The following data cover 6 crystals of space group Cm. For each, the table gives the effective hole mass, band gap and effective electron mass, calculated with LDA in VASP 6.6.1. Before these calculations, the structures had been relaxed with another method, r2SCAN+D3(BJ).

| crystal | hole mass (mₑ) | band gap (eV) | electron mass (mₑ) |
|---|---|---|---|
| In8Se5S3 | 0.144 | 0.39 | 0.08 |
| Ga4TeSe3 | 0.194 | 0.53 | 0.10 |
| In3TeSeS | 0.177 | 0.36 | 0.10 |
| NbReMoS6 | 0.863 | 0.50 | 0.86 |
| BiSbTe2Se | 0.334 | 0.40 | 0.15 |
| Mo2TeS3 | 0.999 | 0.75 | 0.70 |

The effective hole mass and the band gap tend to go together here. Where the effective hole mass is larger, the band gap is mostly larger as well. Compare In3TeSeS with In8Se5S3: the effective hole mass of In3TeSeS is larger (0.177 mₑ against 0.144 mₑ), while its band gap is smaller (0.36 eV against 0.39 eV). This runs against the tendency. Among these crystals the band gap is largest for Mo2TeS3 and smallest for In3TeSeS, with values of 0.75 eV and 0.36 eV. Band gaps calculated with LDA are usually smaller than measured ones.